### Calculated substitution energy, gap between filled and empty levels and distance to the site's neighbours of point defects in crystals that contain nitrogen

The table lists the substitution energy, gap between filled and empty levels and distance to the site's neighbours of 7 point defects in crystals that contain nitrogen, as calculated with HSE06 in VASP.

```
crystal  crystal structure                      defect  substitution energy (eV)  gap between filled and empty levels (eV)  mean distance to neighbours (Å)
SiN2                  Pa-3  Ge-doped, cell of 24 atoms                     2.741                                      5.98                            1.960
BN             zinc blende  In-doped, cell of 54 atoms                    10.739                                      5.34                            1.901
Si2SnN4                 Cc   C-doped, cell of 28 atoms                     2.879                                      2.35                            1.842
Mg3BN3            P6_3/mmc   P-doped, cell of 56 atoms                     2.432                                      1.70                            2.316
PtN2                  Pa-3  Ir-doped, cell of 24 atoms                     0.463                                      0.00                            2.057
Hf3N4                I-43d   Y-doped, cell of 28 atoms                     2.335                                      0.00                            2.393
Al6C3N2               R-3m   P-doped, cell of 44 atoms                     1.474                                      0.00                            2.187
```

The highest substitution energy in the table is found for In-doped BN (10.739 eV), the lowest for Ir-doped PtN2 (0.463 eV). Crystals with a larger gap between filled and empty levels tend to have a higher substitution energy as well. An exception is formed by Ge-doped SiN2 and In-doped BN: Ge-doped SiN2 has the larger gap between filled and empty levels (5.98 eV against 5.34 eV), yet its substitution energy is lower (2.741 eV against 10.739 eV).

All defects are taken as neutral. Their energies are given for atoms exchanged with the pure elements.